Crystals of space group P-6m2 that contain sulfur: band gap and lattice parameter a

The table below lists the band gap and lattice parameter a of 7 crystals of space group P-6m2 that contain sulfur, as calculated with SCAN in VASP. The mean atomic mass is not a result of the calculations. It follows directly from the chemical formula.

```
crystal  mean atomic mass (u)  band gap (eV)   a (Å)
Pb4Se3S                137.22            1.3  5.1094
Mg4Se3S                 45.77            2.9  4.4374
La2HS2F                 60.32            2.4  4.1153
Li6CS                   10.71            0.0  3.9585
InBiS2                  96.98            0.0  3.8679
InAsS2                  63.47            0.0  3.4984
InPS2                   52.48            0.0  3.2966
```

A tendency can be seen in the table: a larger lattice parameter a mostly comes with a larger band gap. An exception is Pb4Se3S. Its lattice parameter a of 5.1094 Å exceeds the 4.4374 Å of Mg4Se3S, but its band gap, 1.3 eV, is smaller than that of Mg4Se3S, 2.9 eV. For the 3 crystals that contain indium, the lattice parameter a averages 3.5543 Å, against 4.4051 Å for the other crystals.